This entry collects calculated values of the ionisation energy, electron affinity and band gap for 8 films that contain zinc. All calculations were carried out in CP2K at the LDA level. Relaxation of the crystal structures had been carried out beforehand with PBEsol.

| crystal | crystal structure | film | ionisation energy (eV) | electron affinity (eV) | band gap (eV) |
|---|---|---|---|---|---|
| Zn3CdO4(11-20) | P3m1 | 6.6 Å | 6.3 | 5.23 | 1.1 |
| ZnS(11-20) | P6_3mc | 3.8 Å | 6.2 | 3.16 | 3.1 |
| ZnGeN2(010) | P2_1/c | 12.7 Å | 6.2 | 4.55 | 1.6 |
| Zn5Te3S2(11-20) | R3m | 4.1 Å | 5.7 | 3.06 | 2.7 |
| Zn2SeS(10-10) | P6_3mc | 13.4 Å | 5.6 | 4.12 | 1.5 |
| Zn3CdHgSe5(100) | Imm2 | 6.2 Å | 5.4 | 4.20 | 1.2 |
| Zn2HgTe3(11-20) | P3m1 | 4.4 Å | 5.4 | 3.41 | 2.0 |
| Mg3ZnO4(11-20) | R-3m | 4.5 Å | 4.5 | 4.08 | 0.4 |

For most pairs of crystals in the table, the one with the larger electron affinity has the smaller band gap. ZnGeN2(010) and Mg3ZnO4(11-20) illustrate that the relation is not strict: ZnGeN2(010) has the larger electron affinity of the two (4.55 eV against 4.08 eV), yet the larger band gap (1.6 eV against 0.4 eV). The electron affinity ranges from 3.06 eV for Zn5Te3S2(11-20) to 5.23 eV for Zn3CdO4(11-20). For Zn2SeS(10-10) and Mg3ZnO4(11-20) the electron affinity is nearly identical (4.12 eV and 4.08 eV), while the band gap differs noticeably (1.5 eV and 0.4 eV). For the subset of 3 crystals that contain sulfur, the average electron affinity amounts to 3.45 eV, whereas the other crystals give an average of 4.29 eV.